Computed density and minimum direct gap in crystals of space group C2/m

This table holds 11 crystals of space group C2/m. The density and minimum direct gap shown for each were calculated with PBEsol in the unnamed plane-wave code.

```
crystal,density (g/cm³),minimum direct gap (eV)
MgSn2Pb3Te6,7.264,0.5
Ag2CO3,6.003,0.3
LiAu7O4,12.197,0.4
Na2Cu2MoO6,4.519,0.8
SiGe,3.929,0.8
WPb2O5,8.076,3.1
GeSnO4,3.458,2.2
CrPb2O5,7.087,1.9
CaV2O6,2.983,2.9
Na2Cu2WO6,5.568,0.9
MoPb2O5,7.099,2.9
```

The minimum direct gap ranges from 0.3 eV for Ag2CO3 up to 3.1 eV for WPb2O5. Among these crystals, knowing the density tells me little about the minimum direct gap. Take the series CrPb2O5 1.9 eV, MoPb2O5 2.9 eV, WPb2O5 3.1 eV. One element goes down its group step by step, and each step raises the minimum direct gap.